Computed surface energy and density of states near the Fermi level of films with (0001) faces

Using FLEUR MaX-R8.1 with PBE, the surface energy and density of states near the Fermi level were calculated for 10 films with (0001) faces, and the table below presents them side by side.

```
crystal   crystal structure    film  surface energy (J/m²)  DOS within 0.2 eV of the Fermi level (states/eV per atom)
Re(0001)           P6_3/mmc   6.7 Å                    2.9                                                      1.115
Ru(0001)                hcp   8.6 Å                    2.7                                                      1.264
Ir(0001)                hcp  15.6 Å                    2.1                                                      1.294
Co(0001)           P6_3/mmc  18.2 Å                    2.1                                                      0.884
Zr(0001)             P6/mmm  11.5 Å                    2.0                                                      1.228
Ti(0001)                hcp   9.3 Å                    2.0                                                      1.732
Pd(0001)                hcp  13.9 Å                    1.3                                                      2.362
Ag(0001)                hcp   9.7 Å                    0.7                                                      0.308
Zn(0001)                hcp   4.9 Å                    0.4                                                      0.293
Cs(0001)                hcp  17.6 Å                    0.1                                                      1.254
```

Pd(0001) stands out with a density of states near the Fermi level of 2.362 states/eV per atom, the highest in the table, while the density of states near the Fermi level of Zn(0001), at 0.293 states/eV per atom, is the lowest. For this set of crystals, the density of states near the Fermi level and the surface energy vary largely independently of one another. Ru(0001) and Cs(0001) have nearly the same density of states near the Fermi level, 1.264 states/eV per atom and 1.254 states/eV per atom, yet their surface energy differs clearly, at 2.7 J/m² and 0.1 J/m² respectively.